Table of density and mean nearest-neighbour distance for crystals of space group Cm

The table lists density and mean nearest-neighbour distance for 16 crystals of space group Cm. I calculated every value with r2SCAN, running GPAW.

```
crystal      density (g/cm³)  mean nearest-neighbour distance (Å)
NbW2Mo2                 13.4                                2.728
TaNb2N3                 10.5                                2.220
W3Si5Ge                 10.3                                2.598
WMoAs2P2                 8.5                                2.357
Co3RuSi2Ge2              7.7                                2.353
GeSn3Pb3                 7.0                                2.799
Sn2Sb2Se5                5.6                                2.731
Ga2In3Sb5                5.6                                2.722
GaInSbAs                 5.5                                2.572
AlInO3                   5.5                                1.900
Si5Ge3PbC3               5.0                                2.067
GeSb2Te2S2               4.9                                2.550
AlGa2As3                 4.7                                2.458
Ge2SnS3                  4.4                                2.525
Na4Se5S                  3.5                                2.592
Mg2TeS                   3.1                                2.541
```

The mean nearest-neighbour distance and the density don't seem to be related in any clear way here. In terms of mean nearest-neighbour distance, the range runs from 1.900 Å for AlInO3 up to 2.799 Å for GeSn3Pb3. Take NbW2Mo2 and Ga2In3Sb5. Their mean nearest-neighbour distance is almost equal (2.728 Å against 2.722 Å), while their density differs clearly (13.4 g/cm³ against 5.6 g/cm³).